## Computed band gaps for crystals that contain molybdenum

Listed here are 17 crystals that contain molybdenum together with their band gaps, which were computed with HSE06@PBE using GPAW. Each structure entered these calculations after a prior relaxation with rev-vdW-DF2. The column of mean atomic masses is taken from the formulas and does not come from the calculations.

| crystal | mean atomic mass (u) | band gap (eV) |
|---|---|---|
| MoSnO5 (P2_1/m) | 42 | 4.095 |
| WMoO6 (Pmc2_1) | 47 | 2.954 |
| WMoO6 (Amm2) | 47 | 1.811 |
| W3MoS8 (P-6m2) | 75 | 1.422 |
| W3MoS8 (Pmm2) | 75 | 1.410 |
| WMoS4 (Pmma) | 68 | 1.397 |
| WMoSe4 (Pmmn) | 99 | 1.344 |
| Mo2SeS3 (P3m1) | 61 | 1.272 |
| WMo3O8 (P-6m2) | 50 | 1.267 |
| MoSeS (P6_3mc) | 69 | 1.229 |
| MoTeSe (Pmmn) | 101 | 1.163 |
| WMoTe3Se (C2/m) | 124 | 1.132 |
| MoTeSe (C2/m) | 101 | 1.116 |
| WMo3Te8 (P-6m2) | 124 | 1.087 |
| WMo3Te6Se2 (P3m1) | 116 | 1.021 |
| Mo2TeS3 (Pmn2_1) | 69 | 0.741 |
| MoTeSe (P3m1) | 101 | 0.628 |

There is a general tendency for the band gap to be smaller in crystals whose mean atomic mass is higher. This is not without exceptions. W3MoS8 (P-6m2), whose mean atomic mass of 75 u is higher than that of WMo3O8 (50 u), has a band gap of 1.422 eV, which is larger than the 1.267 eV of WMo3O8. The band gap ranges from 0.628 eV for MoTeSe (P3m1) up to 4.095 eV for MoSnO5. The 4 crystals that contain oxygen have a mean band gap of 2.532 eV, while the remaining ones average 1.151 eV.